Calculated density of states near the Fermi level and Fermi velocity for crystals of two elements

I ran optB88-vdW calculations in Quantum ESPRESSO for 19 crystals of two elements, and the table collects the resulting density of states near the Fermi level and Fermi velocity.

```
crystal           DOS within 0.2 eV of the Fermi level (states/eV per atom)  mean Fermi velocity (×10⁵ m/s)
WN (wurtzite)                                                         0.690                            3.90
WSi2 (fluorite)                                                       0.766                            4.73
TaN (rock salt)                                                       0.428                            9.60
HfN (rock salt)                                                       0.313                           10.64
WN (rock salt)                                                        0.673                            8.01
NbAg (Cmmm)                                                           0.806                            5.28
CuSe (P4_2/mmc)                                                       0.359                            7.16
Ta2Mo (I4/mmm)                                                        0.918                            4.99
AgMo (Cmmm)                                                           0.700                            5.47
ScAg (CsCl type)                                                      0.842                            4.33
CoSe (NiAs type)                                                      0.993                            3.06
WN (NiAs type)                                                        0.413                            7.88
W2Mo (I4/mmm)                                                         0.542                            7.20
CuO (P4_2/mmc)                                                        0.551                            2.99
MgAu (CsCl type)                                                      0.279                           13.15
ZrN (rock salt)                                                       0.344                            9.93
ZnAu3 (Cmmm)                                                          0.316                            9.10
LiMg (CsCl type)                                                      0.414                            8.94
MoAs (NiAs type)                                                      0.537                            4.98
```

As a rule of thumb, the Fermi velocity and the density of states near the Fermi level pull in opposite directions here: where the Fermi velocity is higher, the density of states near the Fermi level tends to be lower. The rule does not hold for Ta2Mo compared with CuO. Its Fermi velocity is higher (4.99 ×10⁵ m/s versus 2.99 ×10⁵ m/s), but its density of states near the Fermi level is higher (0.918 states/eV per atom versus 0.551 states/eV per atom). On average, the density of states near the Fermi level is 0.783 states/eV per atom for the 3 crystals that contain silver and 0.533 states/eV per atom for the rest.